# The density of states near the Fermi level and Fermi velocity of crystals that contain aluminium

Here the calculated density of states near the Fermi level and Fermi velocity are shown for 16 crystals that contain aluminium. The values come from revTPSS calculations carried out in VASP. Before these calculations, the structures had been relaxed with a different method, PBEsol. Unlike the other columns, the mean atomic mass needs no calculation, since it is fixed by the formula alone.

```
crystal	DOS within 0.2 eV of the Fermi level (states/eV per atom)	mean atomic mass (u)	mean Fermi velocity (×10⁵ m/s)
AlHg3 (I4/mmm)	0.34	157.19	12.67
Al2PtIr (P4/mmm)	0.23	110.32	9.01
AlIn3 (I4/mmm)	0.41	92.86	12.25
AlAg3 (I4/mmm)	0.31	87.65	10.51
AlCoAg2 (P3m1)	0.54	75.41	4.45
ZnAlIn (P4mm)	0.36	69.06	9.75
ZnAlGe (P4mm)	0.38	55.00	10.19
AlCoCu2 (P3m1)	0.68	53.25	3.71
CaLiAlAg (F-43m)	0.55	45.47	4.76
AlNi (CsCl type)	0.41	42.84	7.20
Ti3Al (I4/mmm)	1.01	42.65	2.15
Al2Cu (CdI2 type)	0.24	39.17	10.02
TiAl (P4/mmm)	0.85	37.42	3.89
Al3Co (Imm2)	0.34	34.97	4.55
LiZnAl (P4mm)	0.35	33.10	9.21
Li3Al (I4/mmm)	0.39	11.95	6.64
```

The two ends of the density of states near the Fermi level column are Ti3Al, whose value of 1.01 states/eV per atom is the highest, and Al2PtIr, whose value of 0.23 states/eV per atom is the lowest. In this table, a higher Fermi velocity mostly goes along with a lower density of states near the Fermi level. One exception is AlIn3 compared with Al2PtIr: its Fermi velocity is higher, 12.25 ×10⁵ m/s against 9.01 ×10⁵ m/s, but its density of states near the Fermi level of 0.41 states/eV per atom is higher than the 0.23 states/eV per atom of Al2PtIr. Likewise, ZnAlGe has a higher Fermi velocity than Al3Co (10.19 ×10⁵ m/s and 4.55 ×10⁵ m/s), while its density of states near the Fermi level is higher than that of Al3Co (0.38 states/eV per atom and 0.34 states/eV per atom).